MACE-MPA-0 calculations in MACE 0.3.16 supplied the surface energy and mean nearest-neighbour distance of the 14 films that contain arsenic in the following table.

```
crystal,crystal structure,film,surface energy (J/m²),mean nearest-neighbour distance (Å)
Cs4CdAsP(11-20),R3m,12.4 Å,0.2,3.0633
K4ZnAsP(11-20),R3m,8.5 Å,0.3,2.8171
Ga2SbAs(11-20),P3m1,8.4 Å,0.4,2.5157
Ga2InAs3(11-20),P3m1,8.4 Å,0.5,2.5006
AlIn2As2P(010),Imm2,6.2 Å,0.5,2.5188
AlGaIn3As5(11-20),R3m,6.3 Å,0.5,2.5332
GaInAsP(11-20),R3m,10.3 Å,0.5,2.4796
Al2BSbAs2(100),Imm2,7.8 Å,0.5,2.2340
Al3InAs4(010),Cm,8.2 Å,0.6,2.4781
BaNi2As2(001),C2/m,11.7 Å,0.6,2.5105
Al4GaAs5(100),Imm2,6.1 Å,0.6,2.4447
NiAs(11-20),NiAs type,5.5 Å,1.0,2.3586
CaFeCoAs2(100),I-4m2,3.9 Å,1.1,2.4566
FeCoAs2(010),Pmn2_1,10.4 Å,1.7,2.3349
```

The mean nearest-neighbour distance ranges from 2.2340 Å for Al2BSbAs2(100) to 3.0633 Å for Cs4CdAsP(11-20). The mean nearest-neighbour distance and the surface energy broadly run against each other: crystals whose mean nearest-neighbour distance is larger mostly have a lower surface energy. An exception is Al3InAs4(010): its mean nearest-neighbour distance is larger than that of Al2BSbAs2(100) (2.4781 Å against 2.2340 Å), yet its surface energy is higher (0.6 J/m² against 0.5 J/m²). NiAs(11-20) and FeCoAs2(010) are close in mean nearest-neighbour distance, at 2.3586 Å and 2.3349 Å, yet distinctly apart in surface energy, at 1.0 J/m² and 1.7 J/m².